Below are the outward shift of the neighbours, defect formation energy and maximum shift of a host atom of 13 point defects in crystals that contain arsenic. All values were calculated with MACE-MPA-0 using MACE 0.3.16.

| crystal | crystal structure | defect | mean outward shift of neighbours (Å) | defect formation energy (eV) | max. shift of a host atom (Å) |
|---|---|---|---|---|---|
| CoAgAs4 | P2_1/c | Co vacancy, cell of 23 atoms | −0.19 | 1.704 | 1.768 |
| AlGa3In2As6 | Cm | As vacancy (site 6 of 6), cell of 35 atoms | −0.25 | 3.429 | 0.657 |
| CdPbAs2 | I-42d | As vacancy, cell of 31 atoms | 0.11 | 0.253 | 0.610 |
| GaB5As6 | Cm | As vacancy (site 4 of 6), cell of 35 atoms | 0.46 | 3.039 | 0.502 |
| GaAs | NiAs type | As vacancy, cell of 35 atoms | 0.27 | 0.296 | 0.279 |
| NaMgAs | P4/nmm | Mg vacancy, cell of 47 atoms | 0.14 | 1.765 | 0.233 |
| Ga4Sb2AsP | P3m1 | As-on-Sb antisite (site 2 of 2), cell of 32 atoms | −0.12 | −0.427 | 0.197 |
| Al4Sb3As | Cm | Sb-on-As antisite, cell of 32 atoms | 0.15 | 0.514 | 0.161 |
| In5SbAs3P | Cm | Sb-on-As antisite (site 1 of 3), cell of 30 atoms | 0.13 | 0.361 | 0.139 |
| In4As3P | P3m1 | In-on-As antisite (site 1 of 3), cell of 32 atoms | 0.10 | 1.488 | 0.120 |
| Al3Sb2As | Imm2 | Al-on-As antisite, cell of 30 atoms | 0.08 | 2.207 | 0.112 |
| TaNbAs2 | Imm2 | Nb vacancy, −2.4% biaxial strain in the (001) plane, cell of 35 atoms | −0.11 | 1.551 | 0.110 |
| TaSiAs | P4/nmm | Ta-on-As antisite, cell of 24 atoms | −0.01 | 2.908 | 0.106 |

The highest defect formation energy in the table belongs to the As vacancy in AlGa3In2As6 (3.429 eV), the lowest to the As-on-Sb antisite in Ga4Sb2AsP (−0.427 eV). Outward shift of the neighbours shows no clear dependence on defect formation energy here. A mean defect formation energy of 0.474 eV is found for the 3 crystals that contain phosphorus, against 1.767 eV for the others. Neutral defects are assumed throughout, and the energies are for exchange of atoms with the pure elements.